UPET calculations with PET-OMAD-S gave the formation energy, Young's modulus, lattice parameter a and bulk modulus of the 6 crystals of space group P-43m that contain bromine tabulated below.

```json
[
  {"crystal": "Na3LiBr4", "formation energy (eV/atom)": -1.5807, "Young's modulus (GPa)": 5, "a (Å)": 6.35, "bulk modulus (GPa)": 15},
  {"crystal": "Ca4SiBr4", "formation energy (eV/atom)": -1.3518, "Young's modulus (GPa)": 14, "a (Å)": 6.77, "bulk modulus (GPa)": 28},
  {"crystal": "Cu4I3Br", "formation energy (eV/atom)": -0.2573, "Young's modulus (GPa)": 42, "a (Å)": 5.87, "bulk modulus (GPa)": 49},
  {"crystal": "Cu4IBr3", "formation energy (eV/atom)": -0.2890, "Young's modulus (GPa)": 35, "a (Å)": 5.68, "bulk modulus (GPa)": 52},
  {"crystal": "Cu4Br3Cl", "formation energy (eV/atom)": -0.3312, "Young's modulus (GPa)": 31, "a (Å)": 5.51, "bulk modulus (GPa)": 56},
  {"crystal": "Cu4BrCl3", "formation energy (eV/atom)": -0.3800, "Young's modulus (GPa)": 30, "a (Å)": 5.36, "bulk modulus (GPa)": 61}
]
```

Ca4SiBr4 has the largest lattice parameter a in the table (6.77 Å), Cu4BrCl3 the smallest lattice parameter a (5.36 Å). Where the bulk modulus is higher, the lattice parameter a is mostly smaller. Against this, Ca4SiBr4 has a higher bulk modulus than Na3LiBr4 (28 GPa against 15 GPa) but a larger lattice parameter a (6.77 Å against 6.35 Å).